We calculate the lattice parameter a, density of states at the Fermi level and formation energy of 7 crystals of the WC type with LDA, using VASP 6.6.1, and collect the results in the table below. Note the difference in origin: the calculations give the other values, while the formula gives the mean atomic mass.

```
crystal  a (Å)  DOS at the Fermi level (states/eV per atom)  formation energy (eV/atom)  mean atomic mass (u)
ZnNi      2.56                                         0.69                     -0.1769                  62.0
AgPd      2.76                                         0.45                     -0.0432                 107.1
AgAu      2.84                                         0.30                     -0.0325                 152.4
NiCu      2.44                                         0.73                      0.0144                  61.1
NiPt      2.67                                         1.77                      0.0144                 126.9
CdNi      2.81                                         0.75                      0.1769                  85.6
NiAg      2.66                                         0.88                      0.2869                  83.3
```

The lattice parameter a is largest for AgAu, at 2.84 Å, and smallest for NiCu, at 2.44 Å. You can see a tendency for the mean atomic mass to be higher where the lattice parameter a is larger. CdNi and NiPt go against the tendency. The lattice parameter a of CdNi is larger (2.81 Å, compared with 2.67 Å), and still its mean atomic mass is lower: 85.6 u compared with 126.9 u. If you average the lattice parameter a over the 3 crystals that contain silver, you get 2.75 Å. For the remaining crystals you get 2.62 Å. NiPt and NiAg have nearly the same lattice parameter a (2.67 Å and 2.66 Å) but clearly different mean atomic masses: 126.9 u and 83.3 u.